Calculated minimum direct gap and ionisation energy of films that contain silicon

Listed here are 11 films that contain silicon with their minimum direct gap and ionisation energy. The values come from calculations with PBE, run in CP2K 2026.2.

| crystal | crystal structure | film | minimum direct gap (eV) | ionisation energy (eV) |
|---|---|---|---|---|
| HfSiO4(110) | I4_1/amd | 4.7 Å | 4.0 | 7.989 |
| SiGeN2O(010) | Cc | 8.5 Å | 2.3 | 6.654 |
| MgSiN2(11-20) | R3m | 6.2 Å | 1.7 | 5.063 |
| Si3Ge2(100) | C2/m | 5.7 Å, H-capped | 1.7 | 4.946 |
| Mg2ZnSi3N6(010) | Cm | 4.6 Å | 1.2 | 5.096 |
| Si3Ge(001) | P2/m | 6.8 Å, H-capped | 1.2 | 4.687 |
| Si3Sn(010) | Fmm2 | 9.7 Å, H-capped | 1.1 | 4.565 |
| SrCaAl4Si4(11-20) | – | 8 Å, Ca at the surface | 1.0 | 4.138 |
| SiGe3(10-10) | P6_3mc | 10.4 Å, H-capped | 0.8 | 4.427 |
| SrAl2Si2(11-20) | – | 8 Å, Sr at the surface | 0.8 | 3.737 |
| Si2Sn(100) | C2/m | 18.5 Å, H-capped | 0.6 | 4.425 |

Of the crystals listed, HfSiO4(110) has the largest minimum direct gap, 4.0 eV, and Si2Sn(100) the smallest, 0.6 eV. The minimum direct gap and the ionisation energy mostly rise together in this table. Si3Ge2(100) runs against this tendency: its minimum direct gap of 1.7 eV is larger than that of Mg2ZnSi3N6(010) (1.2 eV), yet its ionisation energy, 4.946 eV, is lower than the 5.096 eV of Mg2ZnSi3N6(010).